Crystals of the Cu3Au type: calculated Fermi velocity and density of states near the Fermi level

We calculate the Fermi velocity and density of states near the Fermi level of 7 crystals of the Cu3Au type with LDA+SOC, using Elk 10.4.9, and collect the results in the table below. All calculations use geometries relaxed beforehand with PBEsol. The column with the mean atomic mass follows from the formula and does not depend on the calculations.

\begin{tabular}{lrrr}
\hline
crystal & mean Fermi velocity (×10⁵ m/s) & mean atomic mass (u) & DOS within 0.2 eV of the Fermi level (states/eV per atom) \\
\hline
TiZn3 & 3.6 & 61.0 & 0.8 \\
ZrIr3 & 5.0 & 167.0 & 0.7 \\
LaTl3 & 5.0 & 188.0 & 0.6 \\
MnZn3 & 4.1 & 62.8 & 0.5 \\
NbIr3 & 5.8 & 167.4 & 0.4 \\
TaIr3 & 5.8 & 189.4 & 0.4 \\
NbZn3 & 5.5 & 72.3 & 0.3 \\
\hline
\end{tabular}

In general, a higher Fermi velocity goes with a lower density of states near the Fermi level in this table. ZrIr3 and MnZn3 go against the tendency. The Fermi velocity of ZrIr3 is higher (5.0 ×10⁵ m/s, compared with 4.1 ×10⁵ m/s), and still its density of states near the Fermi level is higher: 0.7 states/eV per atom compared with 0.5 states/eV per atom.